Minimum optical phonon frequency, elastic constant C44 and elastic constant C12 of crystals of space group Pm-3m, calculated values

This entry collects the minimum optical phonon frequency, elastic constant C44 and elastic constant C12 of 8 crystals of space group Pm-3m. The values are results of PET-OMat-S calculations performed with UPET 0.3.1.

| crystal | min. optical phonon at Γ (cm⁻¹) | C44 (GPa) | C12 (GPa) |
|---|---|---|---|
| AlSn3N | -198.1 | 0 | 58 |
| Ca3GeAs | -39.8 | 13 | 9 |
| Sr3PCl3 | 60.6 | 16 | 10 |
| Cd4Te3S | -85.0 | 19 | 29 |
| YSc3N | 155.2 | 37 | 63 |
| Al3RhN | 78.6 | 65 | 159 |
| Ti3CdC | 154.6 | 88 | 65 |
| Mn4N | 99.1 | 105 | 92 |

- The minimum optical phonon frequency generally increases with the elastic constant C44. Where the elastic constant C44 is higher, the minimum optical phonon frequency is for the most part higher too.
- The tendency does not hold for Mn4N and YSc3N. With an elastic constant C44 of 105 GPa, Mn4N lies above YSc3N at 37 GPa, yet the minimum optical phonon frequency of Mn4N is lower, with 99.1 cm⁻¹ against 155.2 cm⁻¹.
- The highest minimum optical phonon frequency in the table belongs to YSc3N (155.2 cm⁻¹). The lowest is that of AlSn3N (-198.1 cm⁻¹).

In the table of phonon frequencies, a negative entry denotes an imaginary frequency. Such a value indicates that the structure is not stable in the form given.